Listed here are 6 crystals that contain nitrogen with their minimum optical phonon frequency, maximum zone-centre phonon frequency without LO shift, maximum atomic spin moment and volume per atom, each obtained from a PBEsol calculation in VASP 6.6.1.

| crystal | min. optical phonon at Γ (cm⁻¹) | max. phonon at Γ, no LO shift (cm⁻¹) | max. spin moment of an atom (μB) | volume per atom (Å³) |
|---|---|---|---|---|
| Gd3InN (Pm-3m) | 97 | 368.9 | 6.855 | 22.318 |
| Co3PbN (Pm-3m) | 127 | 478.1 | 0.948 | 11.494 |
| HfMoN2F2 (P-4m2) | 112 | 648.7 | 1.644 | 10.758 |
| NbCrN2 (P4/mmm) | 46 | 540.6 | 2.346 | 9.655 |
| TiCr3N4 (Pm-3m) | 152 | 545.2 | 2.318 | 8.744 |
| Li2MnN2 (P-3m1) | 315 | 672.8 | 2.773 | 8.224 |

Among these crystals, Gd3InN has the largest maximum atomic spin moment (6.855 μB) and Co3PbN the smallest (0.948 μB). No clear connection between minimum optical phonon frequency and maximum atomic spin moment appears in these results.